The table below lists elastic constant C33, longitudinal speed of sound and formation energy for 6 crystals that contain oxygen. All values were calculated with PBEsol in VASP.

```
crystal	C33 (GPa)	longitudinal speed of sound (km/s)	formation energy (eV/atom)
Gd2O3 (P-4m2)	199	4.79	-3.3698
BaNaTa2O6 (P4/mmm)	421	6.62	-2.8906
AlGaO3 (R-3)	398	8.57	-2.5496
Mg2GeO4 (P-3m1)	326	7.08	-2.3875
MgGeO2 (R-3m)	278	6.84	-1.6987
MgZnCd2O4 (R3m)	210	5.12	-1.5082
```

In this set, the formation energy spans -3.3698 eV/atom (Gd2O3) to -1.5082 eV/atom (MgZnCd2O4). No clear trend links the formation energy to the longitudinal speed of sound within this table. The 3 crystals that contain magnesium have a mean formation energy of -1.8648 eV/atom, compared with -2.9367 eV/atom for the rest.